Calculated with r2SCAN in VASP, the shear modulus, bulk modulus and basal-plane lattice thermal conductivity at 300 K of 6 crystals of space group R3m are collected in the table below. Unlike the other columns, the mean atomic mass is taken from the formula rather than calculated.

```
crystal  shear modulus (GPa)  bulk modulus (GPa)  mean atomic mass (u)  basal-plane lattice thermal conductivity at 300 K (W/(m K))
GaAlSb2                   33                54.6                  85.1                                                           41
GaAlAs2                   46                74.3                  61.6                                                           45
AlN                      134               212.5                  20.5                                                          252
GaAlP2                    55                89.8                  39.7                                                           60
InAlSb2                   27                48.8                  96.3                                                           20
MgTe                      14                37.9                  76.0                                                           15
```

The highest shear modulus in the table belongs to AlN (134 GPa), the lowest to MgTe (14 GPa). Sorted by shear modulus, the crystals stand in exactly the same order as when sorted by bulk modulus, without exception. Each step in GaAlP2 55 GPa, GaAlAs2 46 GPa, GaAlSb2 33 GPa swaps one element for a heavier member of the same group, and each step lowers the shear modulus.